Calculations with optB88-vdW in CP2K 2026.2 provide the mean nearest-neighbour distance and density of states near the Fermi level of 14 crystals that contain tantalum, which are given in the table below.

```
crystal     structure  mean nearest-neighbour distance (Å)  DOS within 0.2 eV of the Fermi level (states/eV per atom)
TaPd3          I4/mmm                               2.7780                                                       0.38
Ta2ReW3          Cmm2                               2.7321                                                       0.54
TaMoTe2Se2      P-6m2                               2.6944                                                       0.58
TaNbAs2          Pmm2                               2.6462                                                       0.18
TaSiAs         P4/nmm                               2.6330                                                       0.27
TaWAs2           Pmm2                               2.6038                                                       0.44
TaSi2          P6_422                               2.5911                                                       0.36
TaReSe4         P-6m2                               2.5793                                                       0.76
TaWS4           P-6m2                               2.4550                                                       0.40
Hf2TaNbN4        Pmm2                               2.2280                                                       0.30
ZrTaPb2O6      P4/mmm                               2.2077                                                       0.44
TaW2N3            R32                               2.2056                                                       0.47
TiTa2N3           P-6                               2.0683                                                       0.25
Ta2RuN3           P-6                               2.0553                                                       0.70
```

The mean nearest-neighbour distance is largest for TaPd3, at 2.7780 Å, and smallest for Ta2RuN3, at 2.0553 Å. The mean nearest-neighbour distance does not follow the density of states near the Fermi level in any evident way here.